The table below collects the density, Young's modulus and entropy at 298 K for 16 crystals of space group Pm-3m. Every value comes from a PBEsol calculation carried out in Quantum ESPRESSO 7.5.

\begin{tabular}{lrrr}
\hline
crystal & density (g/cm³) & Young's modulus (GPa) & entropy at 298 K (J/(K·mol of atoms)) \\
\hline
Hf3NbC4 & 11.81 & 487.81 & 19 \\
Zr3HfN4 & 9.03 & 412.60 & 20 \\
Ni3IrSi8 & 6.06 & 176.43 & 22 \\
Zr4PN3 & 6.77 & 327.83 & 24 \\
NiIr3Si8 & 8.12 & 129.65 & 25 \\
KNa3F4 & 2.64 & 63.27 & 31 \\
Y4SeS3 & 5.25 & 114.45 & 32 \\
Ca4TeS3 & 3.22 & 87.94 & 33 \\
LaSc3As4 & 5.33 & 122.93 & 33 \\
La4As3P & 5.99 & 107.80 & 37 \\
KNa3Cl4 & 2.12 & 33.21 & 39 \\
NaAg3Cl4 & 4.95 & 30.11 & 44 \\
Na4IBr3 & 3.40 & 27.89 & 46 \\
KNa3Br4 & 3.10 & 26.93 & 46 \\
Ba3PbO & 6.58 & 65.89 & 49 \\
Rb4ICl3 & 3.05 & 18.40 & 53 \\
\hline
\end{tabular}

Across the table, crystals with a higher entropy at 298 K tend to have a lower Young's modulus, although the trend is not strict. One departure from this trend is La4As3P: its entropy at 298 K of 37 J/(K·mol of atoms) is higher than that of KNa3F4 (31 J/(K·mol of atoms)), yet its Young's modulus, 107.80 GPa, is higher than the 63.27 GPa of KNa3F4. Of all entries, Rb4ICl3 has the highest entropy at 298 K, at 53 J/(K·mol of atoms), while Hf3NbC4 has the lowest entropy at 298 K, at 19 J/(K·mol of atoms).